Crystals of two elements and their band gap and effective electron mass

We ran PBEsol calculations in GPAW 26.7.0 on 6 crystals of two elements, and what you see in the table are the resulting band gap and effective electron mass.

| crystal | structure | band gap (eV) | electron mass (mₑ) |
|---|---|---|---|
| GaF3 | ReO3 type | 3.7 | 0.37 |
| B6O | R-3m | 1.8 | 0.34 |
| Sr3As2 | R-3c | 0.8 | 0.16 |
| Os2Si3 | Pbcn | 0.8 | 0.36 |
| CdSe | P6_3mc | 0.5 | 0.05 |
| Hf3N4 | Fd-3m | 0.8 | 0.24 |

A crystal with a larger band gap here usually also has a larger effective electron mass, though it isn't a strict rule. Against the trend, B6O has a larger band gap than Os2Si3, 1.8 eV against 0.8 eV, and an effective electron mass that is smaller, 0.34 mₑ against 0.36 mₑ. Among these crystals, GaF3 has the largest band gap, 3.7 eV, while CdSe has the smallest, 0.5 eV.